This table covers 12 crystals of three elements. The columns give maximum atomic spin moment and density of states near the Fermi level, calculated with r2SCAN in VASP. The crystal structures were relaxed beforehand with PBEsol, a different method. Unlike the other values, the mean atomic mass is fixed by the formula.

| crystal | max. spin moment of an atom (μB) | DOS within 0.2 eV of the Fermi level (states/eV per atom) | mean atomic mass (u) |
|---|---|---|---|
| FeNiB2 (Amm2) | 1.5 | 0.264 | 34.0 |
| Ti3Cr2N5 (C2/m) | 2.5 | 0.327 | 31.8 |
| Co2PtSi3 (P4/mmm) | 0.8 | 0.335 | 66.2 |
| MnAlGe (P4/nmm) | 2.4 | 0.344 | 51.5 |
| LiFeS2 (I4_1/amd) | 3.0 | 0.410 | 31.7 |
| ZnFe2Ni (P4/mmm) | 2.8 | 0.438 | 58.9 |
| K2OsBr6 (Fm-3m) | 1.5 | 0.532 | 83.1 |
| Ta2FeRu (P4/mmm) | 1.9 | 0.560 | 129.7 |
| MnFe2Ni3 (Pmmm) | 3.4 | 0.583 | 57.1 |
| Mn2Fe3Pt3 (Pmm2) | 3.6 | 0.685 | 107.8 |
| Fe3Co3Pt2 (Pmmm) | 3.1 | 0.690 | 91.8 |
| Co4PdPt5 (P4/m) | 2.2 | 0.962 | 131.8 |

A higher density of states near the Fermi level mostly goes with a higher mean atomic mass. Compare LiFeS2 and FeNiB2. For LiFeS2, the density of states near the Fermi level is 0.410 states/eV per atom, for FeNiB2 it is 0.264 states/eV per atom. So the density of states near the Fermi level of LiFeS2 is higher. But the mean atomic mass of LiFeS2, 31.7 u, is lower than that of FeNiB2, 34.0 u. The crystals that contain platinum number 4. Their density of states near the Fermi level is 0.668 states/eV per atom on average, against 0.432 states/eV per atom for the others.